Listed below are mean nearest-neighbour distance and surface energy of 8 films with (0001) faces that contain gold. Every value was calculated with EAM using LAMMPS.

```
crystal         crystal structure    film  mean nearest-neighbour distance (Å)  surface energy (J/m²)
Ag2Au(0001)             CdI2 type  14.5 Å                                2.853                    0.8
Ag2Au7(0001)                P-31m  14.2 Å                                2.818                    1.0
AgAu2(0001)             CdI2 type  14.1 Å                                2.841                    1.1
CuAu2(0001)                 P-3m1  19.8 Å                                2.694                    1.0
Ag3Au(0001)              P6_3/mmc   7.1 Å                                2.830                    0.9
Au(0001)                      hcp   7.2 Å                                2.759                    1.2
Cu9Au2Pt(0001)              P-3m1  19.2 Å                                2.589                    1.3
Ag3Au2(0001)                 R-3m  11.8 Å                                2.851                    0.8
```

The 5 crystals that contain silver have a mean surface energy of 0.9 J/m², the others one of 1.2 J/m². A tendency is clear: where the surface energy is higher, the mean nearest-neighbour distance is mostly smaller. Compare AgAu2(0001) with Ag2Au7(0001): AgAu2(0001) has the higher surface energy, 1.1 J/m² against 1.0 J/m², and still its mean nearest-neighbour distance (2.841 Å) is larger than that of Ag2Au7(0001) (2.818 Å).